Below are 14 crystals of space group P4/mmm that contain rhodium, each with its basal-plane phonon-limited resistivity at 300 K, basal-plane product of resistivity and mean free path and density of states near the Fermi level as calculated with r2SCAN in the unnamed code.

```json
[
  {"crystal": "Al3NiRh2", "basal-plane phonon-limited resistivity at 300 K (μΩ cm)": 9.1, "basal-plane product of resistivity and mean free path (×10⁻¹⁶ Ω m²)": 12.953, "DOS within 0.2 eV of the Fermi level (states/eV per atom)": 0.395},
  {"crystal": "Pt3Rh", "basal-plane phonon-limited resistivity at 300 K (μΩ cm)": 11.8, "basal-plane product of resistivity and mean free path (×10⁻¹⁶ Ω m²)": 3.717, "DOS within 0.2 eV of the Fermi level (states/eV per atom)": 1.834},
  {"crystal": "Ti3Rh2Mo", "basal-plane phonon-limited resistivity at 300 K (μΩ cm)": 24.8, "basal-plane product of resistivity and mean free path (×10⁻¹⁶ Ω m²)": 11.492, "DOS within 0.2 eV of the Fermi level (states/eV per atom)": 0.629},
  {"crystal": "AlCuRh2", "basal-plane phonon-limited resistivity at 300 K (μΩ cm)": 14.9, "basal-plane product of resistivity and mean free path (×10⁻¹⁶ Ω m²)": 8.729, "DOS within 0.2 eV of the Fermi level (states/eV per atom)": 0.951},
  {"crystal": "PtRh", "basal-plane phonon-limited resistivity at 300 K (μΩ cm)": 7.5, "basal-plane product of resistivity and mean free path (×10⁻¹⁶ Ω m²)": 3.369, "DOS within 0.2 eV of the Fermi level (states/eV per atom)": 1.704},
  {"crystal": "Al3Rh2Ru", "basal-plane phonon-limited resistivity at 300 K (μΩ cm)": 5.5, "basal-plane product of resistivity and mean free path (×10⁻¹⁶ Ω m²)": 14.135, "DOS within 0.2 eV of the Fermi level (states/eV per atom)": 0.252},
  {"crystal": "RhW", "basal-plane phonon-limited resistivity at 300 K (μΩ cm)": 7.2, "basal-plane product of resistivity and mean free path (×10⁻¹⁶ Ω m²)": 7.461, "DOS within 0.2 eV of the Fermi level (states/eV per atom)": 0.442},
  {"crystal": "NbCo2Rh", "basal-plane phonon-limited resistivity at 300 K (μΩ cm)": 10.4, "basal-plane product of resistivity and mean free path (×10⁻¹⁶ Ω m²)": 10.451, "DOS within 0.2 eV of the Fermi level (states/eV per atom)": 0.696},
  {"crystal": "TiAl2Rh", "basal-plane phonon-limited resistivity at 300 K (μΩ cm)": 20.2, "basal-plane product of resistivity and mean free path (×10⁻¹⁶ Ω m²)": 8.835, "DOS within 0.2 eV of the Fermi level (states/eV per atom)": 0.684},
  {"crystal": "NbRhIr2", "basal-plane phonon-limited resistivity at 300 K (μΩ cm)": 7.9, "basal-plane product of resistivity and mean free path (×10⁻¹⁶ Ω m²)": 11.178, "DOS within 0.2 eV of the Fermi level (states/eV per atom)": 0.383},
  {"crystal": "NbNi2Rh", "basal-plane phonon-limited resistivity at 300 K (μΩ cm)": 9.1, "basal-plane product of resistivity and mean free path (×10⁻¹⁶ Ω m²)": 32.793, "DOS within 0.2 eV of the Fermi level (states/eV per atom)": 0.440},
  {"crystal": "Rh2WMo", "basal-plane phonon-limited resistivity at 300 K (μΩ cm)": 7.3, "basal-plane product of resistivity and mean free path (×10⁻¹⁶ Ω m²)": 7.074, "DOS within 0.2 eV of the Fermi level (states/eV per atom)": 0.458},
  {"crystal": "TaAl2Rh", "basal-plane phonon-limited resistivity at 300 K (μΩ cm)": 14.1, "basal-plane product of resistivity and mean free path (×10⁻¹⁶ Ω m²)": 9.911, "DOS within 0.2 eV of the Fermi level (states/eV per atom)": 0.482},
  {"crystal": "NbPtRh2", "basal-plane phonon-limited resistivity at 300 K (μΩ cm)": 17.4, "basal-plane product of resistivity and mean free path (×10⁻¹⁶ Ω m²)": 9.846, "DOS within 0.2 eV of the Fermi level (states/eV per atom)": 0.652}
]
```

Of all entries, Pt3Rh reaches the highest density of states near the Fermi level (1.834 states/eV per atom), while Al3Rh2Ru shows the lowest (0.252 states/eV per atom). A larger basal-plane product of resistivity and mean free path tends to go with a lower density of states near the Fermi level in this table. Counter to this tendency, the density of states near the Fermi level of NbCo2Rh (0.696 states/eV per atom) is higher than that of RhW (0.442 states/eV per atom), even though the basal-plane product of resistivity and mean free path of NbCo2Rh is larger (10.451 ×10⁻¹⁶ Ω m² vs 7.461 ×10⁻¹⁶ Ω m²). The 3 crystals that contain platinum have a mean density of states near the Fermi level of 1.397 states/eV per atom, the others a mean of 0.528 states/eV per atom.